### Computed values of mean nearest-neighbour distance and formation energy for crystals that contain silicon

Calculated values of the mean nearest-neighbour distance and formation energy are given below for 18 crystals that contain silicon. They were obtained with PBE, using VASP 6.6.1. Unlike the other quantities, the mean atomic mass follows from the formula and is not a calculated result. The calculations do not establish that every one of these crystals can be made, and a number of them exist only on paper.

| crystal | mean atomic mass (u) | mean nearest-neighbour distance (Å) | formation energy (eV/atom) |
|---|---|---|---|
| MnSiO4 (Cmmm) | 24.50 | 1.818 | -2.1285 |
| SiGe3O8 (P-4m2) | 31.16 | 1.682 | -1.8141 |
| AlNi4Si (P-6m2) | 48.31 | 2.348 | -0.4998 |
| CoRu3Si8 (R-3m) | 48.90 | 2.393 | -0.3169 |
| SiGe2Sn3C6 (Cm) | 50.13 | 1.993 | 0.5590 |
| NdMn6Si5Ge (P6mm) | 52.84 | 2.468 | -0.3839 |
| CoIrRu2Si8 (R-3m) | 56.50 | 2.398 | -0.3640 |
| Zr4CoNi3Si4 (Pm) | 59.35 | 2.478 | -0.9049 |
| ZrNb3Si4 (Pm) | 60.29 | 2.537 | -0.6483 |
| SiSn (P-6m2) | 73.40 | 2.503 | 0.1341 |
| Si2GeSn3 (P3m1) | 80.82 | 2.569 | 0.1054 |
| Si3Sb4 (P6_3/m) | 81.61 | 2.651 | 0.3795 |
| Ta2WSi4Ge (Pmm2) | 91.34 | 2.635 | 0.0473 |
| Ta2NbVSi2 (P3m1) | 93.65 | 2.523 | 0.0165 |
| Pd5SiSn (R3m) | 96.98 | 2.610 | -0.3655 |
| Cu3Pt3Si2 (Pmmm) | 104.01 | 2.598 | -0.2849 |
| Hf3Rh3Si2Ge (P-6) | 108.11 | 2.580 | -0.9887 |
| La2Pt2SiGe (Pmm2) | 128.12 | 2.717 | -1.1300 |

Within this set of crystals, the formation energy shows no evident dependence on the mean nearest-neighbour distance.